## Poisson's ratio, elastic constant C12 and density computed for crystals that contain nitrogen

The data set contains 7 crystals that contain nitrogen. For each, the Poisson's ratio, elastic constant C12 and density were calculated with MACE-MPA-0, using MACE.

```
crystal,structure,Poisson's ratio,C12 (GPa),density (g/cm³)
Al5GaN6,P31m,0.247,128,3.68
Si3Ge3N8,R3,0.268,137,4.58
Ti2CrN3,P-3m1,0.271,164,5.77
WMo7N8,P3m1,0.274,187,10.10
HfTiN2,P4/mmm,0.281,208,9.81
NbMo7N8,P3m1,0.319,245,9.00
Nb2WCN2,P-6m2,0.337,206,10.56
```

Nb2WCN2 shows the highest density in the set, 10.56 g/cm³, while Al5GaN6 shows the lowest, 3.68 g/cm³. Across the table, the density mostly rises with the Poisson's ratio, though not in every case. One case that departs from this is NbMo7N8, whose Poisson's ratio of 0.319 exceeds the 0.274 of WMo7N8, while its density of 9.00 g/cm³ is lower than the 10.10 g/cm³ of WMo7N8. A similar Poisson's ratio does not imply a similar density: Ti2CrN3 (0.271, 5.77 g/cm³) and WMo7N8 (0.274, 10.10 g/cm³) are an example.